Basal-plane product of resistivity and mean free path and mean nearest-neighbour distance of crystals that contain carbon

For 13 crystals that contain carbon, the basal-plane product of resistivity and mean free path and mean nearest-neighbour distance given here were computed with PBE, using VASP.

\begin{tabular}{lrrr}
\hline
crystal & structure & basal-plane product of resistivity and mean free path (×10⁻¹⁶ Ω m²) & mean nearest-neighbour distance (Å) \\
\hline
MoSi2C3 & P3m1 & 21.06 & 1.9244 \\
TaVMoC2 & R3m & 8.34 & 2.1184 \\
NbVCN & P3m1 & 10.08 & 2.1468 \\
HfCrC2 & R-3m & 10.08 & 2.1612 \\
Nb2PC & P3m1 & 18.00 & 2.1668 \\
TaC & P-62m & 14.62 & 2.1708 \\
HfTi2CN2 & P3m1 & 8.80 & 2.1722 \\
ZrNb2CN2 & P-3m1 & 7.41 & 2.2389 \\
Hf2NbC2N & P3m1 & 12.86 & 2.2575 \\
Hf2TiC3 & P-3m1 & 26.67 & 2.2640 \\
HfTaCN & P3m1 & 30.10 & 2.2723 \\
HfNbC2 & P-3m1 & 11.51 & 2.3211 \\
Zr2CN & P4/mmm & 11.91 & 2.3243 \\
\hline
\end{tabular}

Whatever the basal-plane product of resistivity and mean free path, the mean nearest-neighbour distance varies without any evident dependence on it in this set. At 30.10 ×10⁻¹⁶ Ω m², the basal-plane product of resistivity and mean free path of HfTaCN is the largest listed, whereas that of ZrNb2CN2, at 7.41 ×10⁻¹⁶ Ω m², is the smallest.